# Change in volume per atom and maximum gap near the Fermi level across a set of point defects in crystals that contain phosphorus

The table below lists the change in volume per atom and maximum gap near the Fermi level of 11 point defects in crystals that contain phosphorus, all calculated with LDA in CP2K 2026.2.

```
crystal,crystal structure,defect,change in volume (%),max. gap near the Fermi level (eV)
SiPCl,Cc,"Te-doped, cell of 30 atoms",-1.8,0.3
AlIn3As2P2,Pmm2,16.7% Hg,-0.5,0.3
AlGa5As2P4,P3m1,"Pb-doped, cell of 36 atoms",1.9,0.3
CdGeP2,I-42d,25% In,1.9,0.5
Al2BAsP2,I-4m2,"Ge-doped, cell of 30 atoms",3.3,0.6
Na4HgP2,R-3m,"Se-doped, cell of 28 atoms",-0.4,0.7
Ga2AsP,R3m,7.14% Si,0.2,0.8
ZnSiAsP,Cc,"Ga-doped, cell of 32 atoms",0.6,1.1
ZnGeP2,I-42d,"Ga-doped, cell of 40 atoms",0.3,1.1
Al6SbAs4P,C222,6.25% Te,0.8,1.1
As2PN5,Cm,12.5% Ge,-0.2,2.0
```

Sorting the crystals by change in volume per atom does not bring any order into the maximum gap near the Fermi level. No crystal in the table exceeds Ge-doped Al2BAsP2 in change in volume per atom (3.3 %), and none falls below Te-doped SiPCl (-1.8 %).